Calculated formation energy and bulk modulus of crystals that contain potassium

The table below lists the formation energy and bulk modulus of 17 crystals that contain potassium, calculated with MACE-MPA-0 in MACE 0.3.16.

| crystal | structure | formation energy (eV/atom) | bulk modulus (GPa) |
|---|---|---|---|
| KLi3Nb4O12 | R3 | -2.5884 | 77.33 |
| KSn2BiO6 | Fm-3m | -1.5337 | 162.61 |
| K4SeS4 | P-43m | -0.6760 | 17.00 |
| KZrTiSnO6 | Cm | -2.5207 | 44.86 |
| K5Sr2Sb3 | I4/mmm | -0.5966 | 16.09 |
| KLaTi2O6 | Fm-3m | -3.1466 | 181.92 |
| KHf2TiO6 | C2/m | -3.1234 | 86.74 |
| KHgAs3O6 | R3 | -1.2653 | 21.84 |
| Rb3K3Ag2O2 | Pmmm | -0.6038 | 13.19 |
| K5NaAu2O2 | I4/mmm | -0.8201 | 21.31 |
| KLi2PS4 | I-42m | -0.9771 | 29.09 |
| KLaHf2O6 | Fm-3m | -3.3660 | 166.05 |
| RbKNb2O6 | P4mm | -2.5559 | 41.72 |
| K2BaS2 | P-3m1 | -1.4264 | 24.23 |
| K3NbAg6P2S12 | I222 | -0.5591 | 32.07 |
| KSrTaNbO6 | F-43m | -2.8755 | 167.87 |
| K2Pt4Se3S3 | Cm | -0.6677 | 28.59 |

In general, the formation energy tends to be lower where the bulk modulus is higher, though not in every case. Not every pair follows the pattern. For K3NbAg6P2S12 and K5NaAu2O2, the bulk moduli are 32.07 GPa and 21.31 GPa, so K3NbAg6P2S12 has the higher bulk modulus, yet the formation energies are -0.5591 eV/atom and -0.8201 eV/atom, and the formation energy of K3NbAg6P2S12 is the higher one. Of all entries, Rb3K3Ag2O2 has the lowest bulk modulus at 13.19 GPa, and KLaTi2O6 the highest at 181.92 GPa. Averaged over the 11 crystals that contain oxygen, the bulk modulus is 89.59 GPa, compared with 24.51 GPa for the rest.